# Maximum atomic spin moment and lattice parameter a computed for a set of crystals of space group Pmm2 that contain nitrogen

The table lists 6 crystals of space group Pmm2 that contain nitrogen with their maximum atomic spin moment and lattice parameter a. We calculated these values with PBEsol, using VASP.

\begin{tabular}{lrr}
\hline
crystal & max. spin moment of an atom (μB) & a (Å) \\
\hline
ZrTiCr2N4 & 2.2 & 3.05 \\
Hf2TiCrN4 & 2.2 & 3.08 \\
Cr2WMoN4 & 0.9 & 2.80 \\
ZrHfCr2N4 & 1.7 & 2.99 \\
TiCr2MoN4 & 0.1 & 2.75 \\
Ti3TaN4 & 0.4 & 2.89 \\
\hline
\end{tabular}

Hf2TiCrN4 has the largest lattice parameter a in the table, at 3.08 Å. TiCr2MoN4 has the smallest, at 2.75 Å. Crystals with a larger lattice parameter a tend to have a larger maximum atomic spin moment. The trend is not strict. The trend does not hold for Ti3TaN4 and Cr2WMoN4. Ti3TaN4 has a lattice parameter a of 2.89 Å, which is larger than the 2.80 Å of Cr2WMoN4. Its maximum atomic spin moment of 0.4 μB is still smaller than the 0.9 μB of Cr2WMoN4.